## Values of shear modulus, Fermi velocity and lattice parameter a for crystals of the CsCl type

The table lists shear modulus, Fermi velocity and lattice parameter a for 10 crystals of the CsCl type. All values were calculated with r2SCAN in the unnamed plane-wave code.

| crystal | shear modulus (GPa) | mean Fermi velocity (×10⁵ m/s) | a (Å) |
|---|---|---|---|
| TiCo | 88.92 | 4.192 | 2.99 |
| BePd | 68.78 | 6.292 | 2.81 |
| ScRu | 56.77 | 5.914 | 3.19 |
| InMo | 47.14 | 5.063 | 3.29 |
| ThP | 39.73 | 5.158 | 3.56 |
| GaPd | 29.12 | 9.216 | 3.08 |
| AuPt | 27.95 | 5.043 | 3.20 |
| LaIn | 22.13 | 4.165 | 3.96 |
| LaCd | 19.11 | 2.990 | 3.93 |
| CaLi | 8.52 | 6.152 | 4.00 |

Crystals with a higher shear modulus mostly have a smaller lattice parameter a. An exception is InMo. It has a higher shear modulus than GaPd (47.14 GPa and 29.12 GPa), yet a larger lattice parameter a (3.29 Å and 3.08 Å). ThP and AuPt break the tendency too. ThP has the higher shear modulus, 39.73 GPa against 27.95 GPa. Yet its lattice parameter a is larger: 3.56 Å against 3.20 Å.